In this round I calculated minimum direct gap, elastic constant C11, density and minimum optical phonon frequency for 20 crystals of space group R-3m using GPAW 26.7.0 with PBE, and I list the values here.

| crystal | minimum direct gap (eV) | C11 (GPa) | density (g/cm³) | min. optical phonon at Γ (cm⁻¹) |
|---|---|---|---|---|
| CsRbI2 | 3.818 | 14.4 | 3.5 | 44 |
| CsRbH2 | 2.547 | 19.6 | 3.0 | 41 |
| K2HCl | 4.157 | 25.1 | 1.7 | 88 |
| RbKH2 | 3.114 | 25.1 | 2.1 | 65 |
| Cs2HF | 3.448 | 26.2 | 3.9 | 37 |
| RbLaCl4 | 4.050 | 37.7 | 3.1 | 47 |
| CsNaF2 | 5.478 | 38.0 | 4.0 | 67 |
| CuInS2 | 0.981 | 72.0 | 4.3 | 74 |
| Pb2TeSe | 0.586 | 75.1 | 7.9 | 22 |
| Li4SeS | 3.561 | 76.5 | 2.3 | 111 |
| CdPbSe2 | 0.727 | 80.7 | 7.5 | 48 |
| KYS2 | 3.047 | 90.3 | 3.1 | 100 |
| SrMgS2 | 3.026 | 97.9 | 3.2 | 129 |
| NaInF4 | 4.191 | 98.1 | 4.4 | 105 |
| CaPbF4 | 4.906 | 98.7 | 5.6 | 80 |
| SrPbF4 | 4.950 | 99.2 | 5.9 | 61 |
| AlCuO2 | 2.630 | 283.2 | 4.9 | 148 |
| ScInN2 | 2.342 | 355.6 | 6.4 | 125 |
| TaNbAl2Fe4 | 0.323 | 396.3 | 8.8 | 139 |
| SiC | 1.836 | 455.8 | 3.0 | 200 |

As far as I can see, the minimum optical phonon frequency tends to follow the elastic constant C11: where the elastic constant C11 is higher, the minimum optical phonon frequency is usually higher too. The trend fails for CdPbSe2 and K2HCl. CdPbSe2 leads in elastic constant C11, 80.7 GPa to 25.1 GPa, and yet its minimum optical phonon frequency of 48 cm⁻¹ is lower than the 88 cm⁻¹ of K2HCl.

SrPbF4 and Li4SeS break the tendency as well. In my results SrPbF4 has the higher elastic constant C11, 99.2 GPa against 76.5 GPa for Li4SeS, while its minimum optical phonon frequency of 61 cm⁻¹ is lower than the 111 cm⁻¹ I obtained for Li4SeS. The 4 crystals that contain hydrogen have a mean elastic constant C11 of 24.0 GPa, while the others average 148.1 GPa. PBE usually gives volumes slightly larger than measured, and so densities slightly too low.